# Calculated change in volume per atom, maximum gap near the Fermi level and distance to the site's neighbours for point defects in crystals that contain silicon

Below are the change in volume per atom, maximum gap near the Fermi level and distance to the site's neighbours of 10 point defects in crystals that contain silicon. We calculated them with PBE, using Quantum ESPRESSO.

```
crystal,crystal structure,defect,change in volume (%),max. gap near the Fermi level (eV),mean distance to neighbours (Å)
Si3N4,I-43d,16.7% Ga,4.64,3.89,1.893
Ge2SiN4,P2_1/m,12.5% O,3.44,1.24,1.931
Si3Ge3N8,P-6,6.25% O,1.86,2.45,1.945
SiO2,I-42d,"Ag-doped, cell of 24 atoms",4.36,4.16,2.034
SiC,P6_3mc,"25% B, +4.5% biaxial strain in the (0001) plane",3.83,0.24,2.046
Si2GeSnO8,Pmmm,"In-doped, cell of 48 atoms",0.73,2.01,2.064
SnSiO4,Cmmm,"12.5% N, +3% biaxial strain in the (010) plane",0.79,0.85,2.082
Si7GeSn2,Cm,7.14% B,-4.42,0.27,2.179
Si6GeC5,P31m,"Pb-doped, cell of 36 atoms",3.08,1.17,2.280
Si5Ge,P3m1,"As-doped, cell of 36 atoms",0.26,0.28,2.442
```

Of all the crystals here, As-doped Si5Ge has the largest distance to the site's neighbours: 2.442 Å. At the other end sits Si3N4 with 16.7% Ga, with 1.893 Å. Crystals with a larger change in volume per atom tend to have a smaller distance to the site's neighbours. The rule is not strict. Pb-doped Si6GeC5 is an exception. Its change in volume per atom is larger than that of In-doped Si2GeSnO8 (3.08 % against 0.73 %). Yet its distance to the site's neighbours is larger: 2.280 Å against 2.064 Å. For the 3 crystals that contain nitrogen, the distance to the site's neighbours averages 1.923 Å. For all the others it averages 2.161 Å.